**Minimum direct gaps for a set of crystals of three elements**

For 13 crystals of three elements I calculated the minimum direct gaps with HSE06, running the calculations in VASP 6.6.1. The table lists the results. I took the crystal structures as relaxed with PBEsol and did not relax them again. Unlike the other columns, the mean atomic mass needs no calculation beyond the formula.

| crystal | structure | mean atomic mass (u) | minimum direct gap (eV) |
|---|---|---|---|
| CaHF | half-Heusler | 20 | 6.7 |
| LiAuI2 | R3m | 114 | 1.7 |
| Pb3SeS2 | Immm | 127 | 0.7 |
| Hf3GeO8 | Immm | 61 | 3.9 |
| TaVO5 | Pmc2_1 | 45 | 3.2 |
| Mg3HgF8 | C2/m | 35 | 5.5 |
| MgBeSe2 | P3m1 | 48 | 3.7 |
| K2SnBr6 | Fm-3m | 75 | 2.1 |
| Hg5SeS4 | I-4m2 | 121 | 0.3 |
| Rb2CdCl4 | I4/mmm | 61 | 5.2 |
| K6SeS2 | I4/mmm | 42 | 3.3 |
| LuNiSb | half-Heusler | 118 | 1.6 |
| HfSi2O6 | C222 | 37 | 6.9 |

I find the largest minimum direct gap for HfSi2O6 (6.9 eV) and the smallest minimum direct gap for Hg5SeS4 (0.3 eV). The minimum direct gap and the mean atomic mass tend to run against each other: where the minimum direct gap is larger, the mean atomic mass is mostly lower. This does not hold for Rb2CdCl4 and K6SeS2: Rb2CdCl4 has the larger minimum direct gap of the two, 5.2 eV against 3.3 eV, and still the higher mean atomic mass, 61 u against 42 u.